## Crystals of space group Pmm2 and their calculated formation energy, minimum optical phonon frequency and maximum zone-centre phonon frequency without LO shift

This table contains the formation energy, minimum optical phonon frequency and maximum zone-centre phonon frequency without LO shift of 12 crystals of space group Pmm2. All values were obtained from calculations with PBEsol in VASP 6.6.1.

| crystal | formation energy (eV/atom) | min. optical phonon at Γ (cm⁻¹) | max. phonon at Γ, no LO shift (cm⁻¹) |
|---|---|---|---|
| TaNb2VN4 | -1.345 | 184.7 | 660.3 |
| Na2TaNbO6 | -2.651 | -71.9 | 879.2 |
| K2TaNbO6 | -2.702 | -125.9 | 820.6 |
| MgZnO2 | -2.084 | 112.6 | 594.7 |
| BaTi2PbO6 | -2.816 | -40.8 | 761.2 |
| GaIn3Sb4 | -0.075 | 37.4 | 199.9 |
| Ba2TaAsO6 | -2.613 | -341.2 | 691.5 |
| ScAlAsP | -0.612 | 75.8 | 366.4 |
| ScZrTaV | 0.270 | 100.8 | 262.8 |
| HfTi2TaN4 | -1.720 | 145.9 | 698.4 |
| RbYTeO | -1.789 | 49.6 | 392.6 |
| CaGeCS | -0.098 | 82.8 | 657.1 |

In most cases, a higher maximum zone-centre phonon frequency without LO shift is accompanied by a lower formation energy. Compared with MgZnO2, TaNb2VN4 has the higher maximum zone-centre phonon frequency without LO shift (660.3 cm⁻¹ against 594.7 cm⁻¹) and nevertheless the higher formation energy (-1.345 eV/atom against -2.084 eV/atom), contrary to the tendency.

In the table of phonon frequencies, negative values denote imaginary frequencies. Their presence indicates that the structure is not stable in this form.